### Crystals of space group P3m1 that contain nitrogen: density and volume per atom

Below are the density and volume per atom of 12 crystals of space group P3m1 that contain nitrogen, all calculated in CP2K at the rev-vdW-DF2 level.

```
crystal     density (g/cm³)  volume per atom (Å³)
TaNF                  8.860                 13.37
InBSbN                6.048                 17.94
InAlN2                5.314                 13.27
ScInN2                5.121                 15.22
Al2In2AsN3            5.114                 16.26
B2AsN                 4.637                  9.90
ScGaN2                4.520                 13.11
AlGaAsN               4.505                 17.11
Al5InN6               4.034                 11.45
Al2B2AsN3             3.781                 10.57
ScAlN2                3.335                 12.44
B2PN                  3.132                  8.83
```

- Where the density is higher, the volume per atom tends to be larger too.
- The trend fails for InAlN2 against AlGaAsN. With the higher density (5.314 g/cm³ against 4.505 g/cm³), InAlN2 has the smaller volume per atom (13.27 Å³ against 17.11 Å³).
- Density is the mean atomic mass divided by the volume per atom. With mass in u and volume in Å³, multiplying by 1.6605 gives g/cm³.
- Averaged over the 5 crystals that contain indium, the volume per atom is 14.83 Å³, against 12.19 Å³ for the remainder.
- ScGaN2 and AlGaAsN almost match in density (4.520 g/cm³ against 4.505 g/cm³). Their volumes per atom, 13.11 Å³ and 17.11 Å³, do not.
- In the series ScAlN2 12.44 Å³, ScGaN2 13.11 Å³, ScInN2 15.22 Å³, one element moves down its group and the volume per atom rises at each step.